Crystals of space group P3m1, calculated formation energy, lattice parameter a and density

The table lists formation energy, lattice parameter a and density for 8 crystals of space group P3m1, calculated with PBE+D3(BJ) in GPAW. The mean atomic mass is not a calculated result but follows from the formula.

| crystal | formation energy (eV/atom) | a (Å) | mean atomic mass (u) | density (g/cm³) |
|---|---|---|---|---|
| ZrGeSeS3 | −0.91 | 3.5452 | 56.50 | 4.4 |
| GaCuSeS | −0.21 | 3.7811 | 61.08 | 4.8 |
| AlB2Sb2As | 0.17 | 3.7816 | 61.17 | 5.2 |
| GeSn4Se5S5 | −0.40 | 3.7047 | 73.51 | 5.2 |
| ZrAg2WS4 | −0.73 | 3.2929 | 77.38 | 7.1 |
| Nb4Te2Se3S3 | −0.85 | 3.4171 | 79.99 | 6.3 |
| NbW3Se2S6 | −0.91 | 3.2196 | 82.89 | 7.6 |
| Ta2Te3S | −0.51 | 3.5393 | 129.46 | 9.1 |

The lattice parameter a and the formation energy largely follow each other: a larger lattice parameter a usually comes with a higher formation energy. Against this tendency, ZrGeSeS3 has a larger lattice parameter a than ZrAg2WS4 (3.5452 Å against 3.2929 Å) and still a lower formation energy (−0.91 eV/atom against −0.73 eV/atom).